Using SevenNet 0.13.0 with SevenNet-l3i5, we computed the volume per atom and density of 9 crystals that contain manganese, and the table reports the results. Unlike the other columns, the mean atomic mass is fixed by the formula and was not calculated.

```
crystal    structure  volume per atom (Å³)  density (g/cm³)  mean atomic mass (u)
MnSnO3           R32                  12.5              5.9                  44.3
La2MnSiO6        P-1                  12.0              6.3                  45.7
Mn2P           P-62m                  11.6              6.7                  46.9
MnCoB2        P2_1/m                   8.0              7.0                  33.9
Mn3FeAs4          Pm                  14.1              7.7                  65.0
Mn3InC         Pm-3m                  12.3              7.9                  58.3
Ta3Mn3Sb2       Pmm2                  16.9             11.7                 118.9
MnNi2Pt         Pmmm                  12.5             12.2                  91.9
MnCoPt2B2         Cm                  11.0             13.3                  87.6
```

In general, the density is higher where the mean atomic mass is higher, with some exceptions. Compared with MnCoB2, La2MnSiO6 has a higher mean atomic mass (45.7 u versus 33.9 u) but a density that is lower (6.3 g/cm³ versus 7.0 g/cm³), contrary to the general tendency. Density is the mean atomic mass divided by the volume per atom. Compared with MnCoB2, La2MnSiO6 has the heavier atoms but also the larger volume per atom, 12.0 Å³ against 8.0 Å³. The larger volume is what makes La2MnSiO6 the less dense crystal. The same kind of deviation appears for Ta3Mn3Sb2 relative to MnCoPt2B2, since Ta3Mn3Sb2 combines a higher mean atomic mass (118.9 u, compared with 87.6 u) with a lower density (11.7 g/cm³, compared with 13.3 g/cm³). For Ta3Mn3Sb2 the mean atomic mass is higher than for MnCoPt2B2, yet its density is lower. The reason is the volume per atom, which is 16.9 Å³ for Ta3Mn3Sb2 and 11.0 Å³ for MnCoPt2B2. As density is the mean atomic mass divided by this volume, the extra room taken by the atoms of Ta3Mn3Sb2 more than offsets their greater mass. The values of the density span a range between MnSnO3, at 5.9 g/cm³, and MnCoPt2B2, at 13.3 g/cm³.